Crystals that contain chromium and their computed volume per atom and Poisson's ratio

The table below lists 6 crystals that contain chromium together with their volume per atom and Poisson's ratio, all of which were calculated with PET-OMat-S in UPET.

| crystal | structure | volume per atom (Å³) | Poisson's ratio |
|---|---|---|---|
| TiCrMoN3 | P3m1 | 9.5 | 0.3412 |
| Nb2Cr2SiC3 | P3m1 | 11.3 | 0.2742 |
| Ta4NbCrC4 | C2/m | 12.5 | 0.2693 |
| Cr3FeC4 | Pmmm | 8.4 | 0.2525 |
| TiCrCN | Pmmm | 9.5 | 0.2415 |
| TaCrN2 | Pmm2 | 9.6 | 0.2325 |

Of all the crystals in the table, TiCrMoN3 has the highest Poisson's ratio, at 0.3412, whereas TaCrN2 has the lowest Poisson's ratio, at 0.2325. The volume per atom does not appear to follow the Poisson's ratio in any clear way for these crystals.